Calculated work function and maximum atomic spin moment of films that contain cobalt

For 13 films that contain cobalt, we worked out the work function and maximum atomic spin moment. The method was PBEsol, and the program was VASP. The table shows the values.

| crystal | crystal structure | film | work function (eV) | max. spin moment of an atom (μB) |
|---|---|---|---|---|
| Al2Co3Si(001) | – | 12 Å, Si at the surface | 5.08 | 0.4 |
| TiCo(110) | CsCl type | 16.6 Å | 4.17 | 0.7 |
| Zn4CoNiPt2(110) | – | 9 Å, Co at the surface | 4.95 | 1.2 |
| CoCu(11-20) | WC type | 6.1 Å | 4.62 | 1.8 |
| Co2Ni3(001) | Immm | 12.2 Å | 4.52 | 1.9 |
| CoRh4(311) | – | 11 Å, Co at the surface | 4.60 | 1.9 |
| CoPd(10-10) | R-3m | 3.8 Å | 4.83 | 2.1 |
| Fe3CoNi(001) | – | 13 Å, Co at the surface | 4.31 | 2.5 |
| Fe3Co5Cu2(010) | – | 10 Å, Cu at the surface | 4.87 | 2.6 |
| FeCo(010) | P2_1/m | 5.9 Å | 4.94 | 2.8 |
| InFeCo2(110) | Heusler | 8.3 Å | 4.63 | 2.8 |
| FeCo2Ge(110) | Heusler | 6.0 Å | 4.83 | 2.9 |
| FeCo2Ni3(110) | P4mm | 3.5 Å | 4.83 | 2.9 |

The work function does not tell us much about the maximum atomic spin moment in this table. There is no clear pattern.